### Crystals of space group P4/mmm: mean nearest-neighbour distance, density of states near the Fermi level and formation energy

The table below lists the mean nearest-neighbour distance, density of states near the Fermi level and formation energy of 7 crystals of space group P4/mmm, as calculated with r2SCAN in VASP 6.6.1. The mean atomic mass is obtained from the formula, not from the computational results.

<table>
<tr><th>crystal</th><th>mean nearest-neighbour distance (Å)</th><th>DOS within 0.2 eV of the Fermi level (states/eV per atom)</th><th>formation energy (eV/atom)</th><th>mean atomic mass (u)</th></tr>
<tr><td>PtRhW6</td><td>2.795</td><td>0.8</td><td>0.1066</td><td>175.1</td></tr>
<tr><td>ZnPtTeSe</td><td>2.728</td><td>0.3</td><td>−0.2839</td><td>116.8</td></tr>
<tr><td>TaNbRu6</td><td>2.738</td><td>1.1</td><td>−0.1762</td><td>110.0</td></tr>
<tr><td>Ru3WSi2</td><td>2.522</td><td>0.3</td><td>−0.4602</td><td>90.5</td></tr>
<tr><td>ZnRu2Ge</td><td>2.576</td><td>1.0</td><td>−0.1157</td><td>85.0</td></tr>
<tr><td>La2TiRuO6</td><td>2.102</td><td>0.3</td><td>−2.9720</td><td>52.3</td></tr>
<tr><td>Al4CuRh</td><td>2.525</td><td>0.4</td><td>−0.3938</td><td>45.7</td></tr>
</table>

A higher formation energy is usually accompanied by a larger mean nearest-neighbour distance in this table. Not every pair follows the trend. ZnRu2Ge, whose formation energy is higher than that of ZnPtTeSe (−0.1157 eV/atom versus −0.2839 eV/atom), has a mean nearest-neighbour distance of 2.576 Å, which is smaller than the 2.728 Å found for ZnPtTeSe. At the upper end of the range of mean nearest-neighbour distances stands PtRhW6 with 2.795 Å, and at the lower end La2TiRuO6 with 2.102 Å.